Calculated values of shear modulus, electron mean free path at 300 K and basal-plane phonon-limited resistivity at 300 K are given below for 8 crystals that contain zirconium. All were obtained with PBEsol in the unnamed plane-wave code.

```
crystal   structure  shear modulus (GPa)  electron mean free path at 300 K (nm)  basal-plane phonon-limited resistivity at 300 K (μΩ cm)
Zr3HfN4      P4/mmm               165.23                                   5.97                                                     11.5
ZrHfN2        P-6m2               162.63                                   9.75                                                     27.6
Zr2GaSb3      P-4m2                71.09                                   8.82                                                     19.8
ZrMoN          P3m1               114.09                                   7.81                                                     20.3
ZrNb3N4       P-6m2               197.65                                  12.91                                                     17.5
Zr2TiN3       P-3m1               168.48                                   4.96                                                     17.4
Zr2Ta2CN       P3m1                65.21                                   3.10                                                     61.1
ZrNbCN         P3m1               160.24                                  12.28                                                     27.9
```

For ZrNb3N4, a shear modulus of 197.65 GPa is obtained, the highest in the table. The lowest, 65.21 GPa, is obtained for Zr2Ta2CN. On the whole, the shear modulus is lower where the basal-plane phonon-limited resistivity at 300 K is higher, although the tendency is not strict. One departure from this is found for ZrHfN2 compared with Zr2GaSb3. The basal-plane phonon-limited resistivity at 300 K is higher for ZrHfN2 (27.6 μΩ cm against 19.8 μΩ cm), but the shear modulus is higher (162.63 GPa against 71.09 GPa).